The mean nearest-neighbour distance, density of states near the Fermi level and energy above the bulk of 7 sheets that contain hafnium were calculated with rVV10, using the unnamed plane-wave code, and are collected in the table.

| crystal | form | mean nearest-neighbour distance (Å) | DOS within 0.2 eV of the Fermi level (states/eV per atom) | energy above the bulk (J/m²) |
|---|---|---|---|---|
| ZrHfTe2Se2 | 2 layers | 2.777 | 0.143 | 0.409 |
| Hf2Te3S | 2 layers | 2.727 | 0.202 | 0.339 |
| ZrHfTeS3 | 5 layers | 2.626 | 0.116 | 0.370 |
| HfTiSe4 | single layer | 2.622 | 0.222 | 0.410 |
| HfTi2Se6 | single layer | 2.608 | 0.305 | 0.422 |
| ZrHfV2Se8 | 2 layers | 2.591 | 0.488 | 0.449 |
| HfTaNb2S8 | single layer | 2.498 | 0.394 | 0.456 |

Across the table, energy above the bulk and mean nearest-neighbour distance tend to run in opposite directions: crystals with a higher energy above the bulk mostly have a smaller mean nearest-neighbour distance. Comparing ZrHfTe2Se2 with Hf2Te3S gives a counterexample. The energy above the bulk of ZrHfTe2Se2 (0.409 J/m²) exceeds that of Hf2Te3S (0.339 J/m²), while the mean nearest-neighbour distance of ZrHfTe2Se2 (2.777 Å) is larger than that of Hf2Te3S (2.727 Å). Averaged over the 3 crystals that contain tellurium, the energy above the bulk is 0.373 J/m². For the remaining crystals, the mean is 0.434 J/m². With 0.456 J/m², HfTaNb2S8 shows the highest energy above the bulk of the crystals listed, whereas Hf2Te3S shows the lowest energy above the bulk, 0.339 J/m².